# Crystals of space group I4/m: band gaps

The table holds 9 crystals of space group I4/m. It lists their band gaps. GPAW 26.7.0 was used to compute these with HSE06@PBE. The crystal structures were relaxed beforehand with PBEsol. The mean atomic mass is not a calculated result. It follows from the formula.

```
crystal    mean atomic mass (u)  band gap (eV)
Ca2TaGaO6                 42.68            6.2
Sr2TaInO6                 56.70            6.1
Sr2ZrHfO6                 54.09            5.8
Zr4HfO10                  46.89            5.5
Sr2ZnMoO6                 43.26            4.2
Mg2HfSnO6                 44.18            3.8
HfGeO3                    59.82            3.0
La2ReO5                   68.00            2.3
In2Te5                   123.95            1.2
```

The band gap ranges from 1.2 eV to 6.2 eV. The low end is In2Te5. The high end is Ca2TaGaO6. Crystals with a larger band gap mostly have a lower mean atomic mass. This is a tendency, not a strict rule. Sr2TaInO6 and Sr2ZnMoO6 go against this tendency. Sr2TaInO6 has the larger band gap, 6.1 eV against 4.2 eV. Yet its mean atomic mass is higher, 56.70 u against 43.26 u. Sr2ZrHfO6 and Mg2HfSnO6 likewise go against the tendency. The band gap of Sr2ZrHfO6 (5.8 eV) is larger than that of Mg2HfSnO6 (3.8 eV). Even so, the mean atomic mass of Sr2ZrHfO6 (54.09 u) is higher than that of Mg2HfSnO6 (44.18 u). The 3 crystals that contain strontium have a mean band gap of 5.4 eV. The remaining crystals average 3.7 eV.